This table summarizes minimum optical phonon frequency, Young's modulus, elastic constant C11 and elastic constant C44 of 11 crystals that contain osmium, as computed at the MACE-MPA-0 level with MACE.

| crystal | min. optical phonon at Γ (cm⁻¹) | Young's modulus (GPa) | C11 (GPa) | C44 (GPa) |
|---|---|---|---|---|
| Ca2OsH6 (Fm-3m) | 141.01 | 100.65 | 117.8 | 40.0 |
| Ba2AlOsO6 (Fm-3m) | 128.66 | 192.00 | 219.9 | 98.4 |
| Ba2TaOsO6 (P4/mmm) | 91.53 | 177.57 | 248.6 | 73.4 |
| Li2TaOsS6 (R3) | 51.90 | 44.36 | 81.5 | 13.5 |
| YOs4P12 (Im-3) | 32.23 | 268.81 | 371.6 | 91.3 |
| Li2NbOsS6 (R-3) | -93.68 | 66.38 | 89.2 | 25.9 |
| RbOs2S6 (Fd-3m) | -103.71 | 66.66 | 89.7 | 28.8 |
| Sr2TiOsS6 (I4/m) | -155.79 | 73.26 | 120.2 | 19.1 |
| LiOsPb2O6 (Fm-3m) | -160.85 | 68.90 | 92.1 | 41.9 |
| Sr2CdOsO6 (Fm-3m) | -188.84 | 82.39 | 202.1 | 17.2 |
| Ca2GaOsO6 (Fm-3m) | -221.62 | 163.81 | 258.9 | 55.7 |

Among all entries, YOs4P12 has the highest Young's modulus at 268.81 GPa, while Li2TaOsS6 has the lowest at 44.36 GPa. Where the elastic constant C11 is higher, the Young's modulus is usually higher too. For Ca2GaOsO6 and Ba2AlOsO6, the trend is reversed: 258.9 GPa against 219.9 GPa in elastic constant C11, but 163.81 GPa against 192.00 GPa in Young's modulus, so the Young's modulus of Ca2GaOsO6 is lower. The 4 crystals that contain sulfur have a mean Young's modulus of 62.66 GPa, the others 150.59 GPa. Imaginary phonon frequencies appear in the table with a negative sign, and they mark the structure as not stable in this form. Whether each of these crystals can be synthesised is not settled by such calculations. Some of them exist only on paper.